Computed band gaps for crystals of space group R3

The table below lists the band gaps of 15 crystals of space group R3, as calculated with PW91 in GPAW. Prior to these calculations, all structures were relaxed with PBEsol. The mean atomic mass is not a calculated result. It follows directly from the chemical formula.

| crystal | band gap (eV) | mean atomic mass (u) |
|---|---|---|
| AlB5N6 | 5.25 | 13.8 |
| Y3ScO6 | 4.68 | 40.8 |
| Al2GaInO6 | 3.26 | 33.5 |
| ZnSi2GeO6 | 3.21 | 29.0 |
| ZnCdSi2O6 | 3.05 | 33.0 |
| MgZnGe2O6 | 3.02 | 33.1 |
| Li2NbAsO6 | 3.01 | 27.8 |
| MgZnGeSnO6 | 2.44 | 37.7 |
| Li2TaVO6 | 2.33 | 34.2 |
| ScIn3O6 | 2.22 | 48.5 |
| Li4TaNb2BiO12 | 1.87 | 39.8 |
| Li2BiSbO6 | 1.83 | 44.1 |
| TiAl2BiO6 | 0.00 | 40.7 |
| Al3Pd3PtGe | 0.00 | 83.5 |
| Al4Ni3Pt | 0.00 | 59.9 |

In general, crystals with a larger band gap have a lower mean atomic mass, although the relation is not strict. The tendency is not followed by Y3ScO6 and Li2NbAsO6. Here Y3ScO6 has the larger band gap, 4.68 eV compared with 3.01 eV, while its mean atomic mass of 40.8 u is higher than the value of 27.8 u for Li2NbAsO6. Averaged over the 3 crystals that contain bismuth, the band gap is 1.23 eV. For the others, the average is 2.71 eV.